### Results for crystals of space group Cmm2 that contain carbon: density of states near the Fermi level and formation energy

We calculate the density of states near the Fermi level and formation energy of 10 crystals of space group Cmm2 that contain carbon with r2SCAN, using GPAW 26.7.0, and collect the values in the table below. The formula alone fixes the mean atomic mass, so this column is not a calculated result.

| crystal | DOS within 0.2 eV of the Fermi level (states/eV per atom) | mean atomic mass (u) | formation energy (eV/atom) |
|---|---|---|---|
| Si3Ge2PbC2 | 0.26 | 57.59 | 0.4645 |
| Ta3Ge2PbC2 | 0.58 | 114.92 | 0.4225 |
| Si3Ge2SnC2 | 0.20 | 46.53 | 0.3988 |
| TaSi3Ge2C2 | 0.34 | 54.31 | 0.3134 |
| Si5GeC2 | 0.06 | 29.63 | 0.3112 |
| NbSi3Ge2C2 | 0.39 | 43.31 | 0.2803 |
| HfSi3Ge2C2 | 0.22 | 54.00 | 0.1690 |
| ZrSi3Ge2C2 | 0.19 | 43.10 | 0.1425 |
| Hf3Ge2PbC2 | 0.55 | 113.99 | 0.1041 |
| Zr3Ge2PbC2 | 0.52 | 81.27 | 0.0327 |

In general, the density of states near the Fermi level rises with the mean atomic mass, although not in every case. The tendency does not hold between Si3Ge2PbC2 and NbSi3Ge2C2: the mean atomic mass is 57.59 u for Si3Ge2PbC2 and 43.31 u for NbSi3Ge2C2, but the density of states near the Fermi level is 0.26 states/eV per atom for Si3Ge2PbC2 and 0.39 states/eV per atom for NbSi3Ge2C2, so Si3Ge2PbC2 has the lower density of states near the Fermi level. Si5GeC2 marks the lower end of the density of states near the Fermi level values with 0.06 states/eV per atom, and Ta3Ge2PbC2 the upper end with 0.58 states/eV per atom.

Some of the crystals here exist only on paper, and calculations like these do not tell which of them can be made.